This table contains calculated maximum atomic spin moment, degree of spin polarisation near the Fermi level and density of states near the Fermi level for 6 crystals of two elements. Method: PBEsol. Program: GPAW 26.7.0 with local orbitals. The crystal structures were relaxed beforehand with PBE. Mean atomic mass: obtained from the formula, not computed.

\begin{tabular}{lrrrrr}
\hline
crystal & structure & max. spin moment of an atom (μB) & degree of spin polarisation (\%) & DOS within 0.2 eV of the Fermi level (states/eV per atom) & mean atomic mass (u) \\
\hline
FeCo & CsCl type & 2.686 & 66 & 0.81 & 57.39 \\
BeCo & CsCl type & 0.396 & 51 & 0.92 & 33.97 \\
TiCo & CsCl type & 0.876 & 28 & 0.98 & 53.40 \\
Fe3Pt & Cu3Au type & 2.633 & 59 & 1.13 & 90.65 \\
CoCu3 & Fm-3m & 1.406 & 78 & 1.46 & 62.39 \\
CoRu & CsCl type & 1.375 & 49 & 1.80 & 80.00 \\
\hline
\end{tabular}

Where the maximum atomic spin moment is larger, the degree of spin polarisation near the Fermi level is mostly higher as well. An exception is FeCo: its maximum atomic spin moment is larger than that of CoCu3 (2.686 μB against 1.406 μB), but its degree of spin polarisation near the Fermi level is lower (66 % against 78 %). BeCo has the smallest maximum atomic spin moment in the table, at 0.396 μB. The largest maximum atomic spin moment, 2.686 μB, is found for FeCo.